## Crystals of space group Pc: computed density, formation energy, volume per atom and effective hole mass

Using GPAW at the PBE level, we obtain the density, formation energy, volume per atom and effective hole mass of 7 crystals of space group Pc, listed in the table.

```
crystal    density (g/cm³)  formation energy (eV/atom)  volume per atom (Å³)  hole mass (mₑ)
HfTiO4                7.31                      -3.218                11.000            1.27
Hf2SiSnO8             7.60                      -2.655                11.500            2.08
HfTiSe4               6.84                      -1.020                21.953            0.33
Mg2SiGeN4             3.71                      -0.831                11.504            1.69
Al4As3P               3.30                      -0.518                22.883            0.25
GaAgSeS               4.99                      -0.478                24.010            0.21
Zn2SiSnN4             5.70                      -0.281                12.153            0.52
```

GaAgSeS gives the largest volume per atom, 24.010 Å³. At the other end, HfTiO4 gives 11.000 Å³. Crystals with a larger volume per atom mostly have a smaller effective hole mass. A comparison of Hf2SiSnO8 and HfTiO4 runs against this tendency. Hf2SiSnO8 has the larger volume per atom of the two (11.500 Å³ against 11.000 Å³), while its effective hole mass (2.08 mₑ) is larger than that of HfTiO4 (1.27 mₑ). Averaging over the 3 crystals that contain silicon, we obtain a volume per atom of 11.719 Å³. The remaining crystals average 19.962 Å³.